**The surface energy, mean nearest-neighbour distance and maximum atomic spin moment of films that contain oxygen, as calculated**

Below are the surface energy, mean nearest-neighbour distance and maximum atomic spin moment of 12 films that contain oxygen, all calculated with PBE in VASP.

| crystal | crystal structure | film | surface energy (J/m²) | mean nearest-neighbour distance (Å) | max. spin moment of an atom (μB) |
|---|---|---|---|---|---|
| LiMnAsO4(100) | I-4 | 12.4 Å | 0.51 | 1.795 | 4.42 |
| VWO4(010) | Cmmm | 10.3 Å | 0.76 | 1.945 | 1.82 |
| TaCrO4(100) | Cmmm | 9.8 Å | 1.59 | 1.925 | 3.07 |
| EuCuO2(11-20) | R-3m | 3.7 Å | 0.59 | 1.895 | 6.17 |
| Sr2CrO4(001) | I4/mmm | 6.4 Å | 0.58 | 2.137 | 1.83 |
| CrMoO4(100) | Cmmm | 6.5 Å | 0.83 | 1.871 | 2.37 |
| MgNiO2(10-10) | R-3m | 5.2 Å | 1.57 | 1.957 | 1.30 |
| NbVO4(100) | P-42_1m | 7.1 Å | 0.87 | 1.903 | 1.87 |
| Fe2O3(0001) | R-3c | 8.9 Å | 1.13 | 1.877 | 3.48 |
| TiCrO4(010) | Cmmm | 6.5 Å | 0.35 | 1.854 | 2.05 |
| TiCoO3(0001) | R-3 | 4.7 Å | 0.60 | 1.866 | 2.43 |
| CeRuPO(100) | P4/nmm | 6.0 Å | 1.54 | 2.273 | 0.57 |

Crystals with a larger mean nearest-neighbour distance mostly have a smaller maximum atomic spin moment, though not in every case. EuCuO2(11-20) and TiCrO4(010) go the other way. The mean nearest-neighbour distance is 1.895 Å for EuCuO2(11-20) and 1.854 Å for TiCrO4(010), so larger for EuCuO2(11-20), but the maximum atomic spin moment of EuCuO2(11-20) is larger, 6.17 μB against 2.05 μB. Although EuCuO2(11-20) and NbVO4(100) are nearly matched in mean nearest-neighbour distance (1.895 Å and 1.903 Å), their maximum atomic spin moment is quite different, 6.17 μB for EuCuO2(11-20) and 1.87 μB for NbVO4(100). Of all the crystals here, CeRuPO(100) has the largest mean nearest-neighbour distance (2.273 Å) and LiMnAsO4(100) the smallest (1.795 Å).